Mean nearest-neighbour distance, band gap and electron affinity of sheets that contain germanium

The table lists mean nearest-neighbour distance, band gap and electron affinity for 6 sheets that contain germanium. All values were calculated with revTPSS in VASP 6.6.1.

```
crystal    mean nearest-neighbour distance (Å)  band gap (eV)  electron affinity (eV)
GeP                                     2.3525            1.7                     3.9
GeSe2                                   2.5601            0.0                     5.8
Ge2Bi2S5                                2.7204            0.7                     5.2
Ge2Bi2Se5                               2.8295            0.7                     4.9
Ge2Bi2Te5                               3.0067            0.9                     4.1
GeBi2Te4                                3.0207            1.0                     4.2
```

The electron affinity ranges from 3.9 eV for GeP to 5.8 eV for GeSe2. A larger band gap tends to go with a smaller electron affinity. This is a tendency, not a strict rule. GeBi2Te4 and Ge2Bi2Te5 go against this tendency. GeBi2Te4 has the larger band gap of the two (1.0 eV against 0.9 eV). Yet its electron affinity is larger: 4.2 eV against 4.1 eV.